The table below lists the density and volume per atom of 14 crystals of space group P4/nmm, as calculated with PET-OMAD-S in UPET 0.3.1. No calculation is involved in the mean atomic mass, which is determined by the formula.

| crystal | density (g/cm³) | volume per atom (Å³) | mean atomic mass (u) |
|---|---|---|---|
| ZrHfC2 | 9.76 | 12.49 | 73 |
| TiNi | 6.76 | 13.10 | 53 |
| CuAg | 10.16 | 14.01 | 86 |
| CaGaN | 4.42 | 15.52 | 41 |
| WMo | 14.97 | 15.52 | 140 |
| CuSnO2 | 5.61 | 15.85 | 54 |
| ScCuAs2 | 6.56 | 16.36 | 65 |
| TaW | 18.23 | 16.62 | 182 |
| CuAgSe | 8.24 | 16.82 | 83 |
| YCuAsP | 6.24 | 17.18 | 65 |
| CaZn2Ga2 | 5.61 | 18.35 | 62 |
| Pt2Bi | 17.27 | 19.20 | 200 |
| BaAgSF | 6.07 | 20.27 | 74 |
| LaIO | 5.34 | 29.23 | 94 |

The densities range from 4.42 g/cm³ for CaGaN to 18.23 g/cm³ for TaW. In general, the density is higher where the mean atomic mass is higher. Compare LaIO and TiNi: the mean atomic mass is higher for LaIO (94 u against 53 u), whereas the density of LaIO is lower (5.34 g/cm³ against 6.76 g/cm³). This does not follow the tendency. Because the atoms of LaIO occupy more room (29.23 Å³ per atom against 13.10 Å³ for TiNi), LaIO is the less dense crystal, its heavier atoms notwithstanding.